Here are 8 films with (010) faces that contain germanium. The surface energy, work function and mean nearest-neighbour distance in each row come from r2SCAN calculations run in VASP 6.6.1.

| crystal | crystal structure | film | surface energy (J/m²) | work function (eV) | mean nearest-neighbour distance (Å) |
|---|---|---|---|---|---|
| NiRuSiGe(010) | Pmn2_1 | 16.5 Å | 2.36 | 4.534 | 2.357 |
| CoNiGe2(010) | Pmn2_1 | 5.3 Å | 2.29 | 4.724 | 2.342 |
| CoNiSiGe(010) | Pmc2_1 | 17.5 Å | 2.16 | 4.340 | 2.271 |
| Ni2SiGe(010) | Pmc2_1 | 5.6 Å | 2.13 | 4.366 | 2.259 |
| PdRuGe2(010) | Pmn2_1 | 17.4 Å | 2.12 | 4.801 | 2.482 |
| HfTiSiGe(010) | P2_1/m | 5.5 Å | 1.71 | 3.973 | 2.535 |
| PdGe(010) | Pnma | 7.1 Å | 1.23 | 4.547 | 2.460 |
| Ca2GeSn(010) | Amm2 | 7.0 Å | 0.95 | 3.466 | 2.884 |

Crystals with a larger mean nearest-neighbour distance mostly have a lower surface energy. Compare NiRuSiGe(010) and Ni2SiGe(010). The mean nearest-neighbour distance of NiRuSiGe(010) is larger, 2.357 Å against 2.259 Å, but its surface energy is higher: 2.36 J/m² against 2.13 J/m².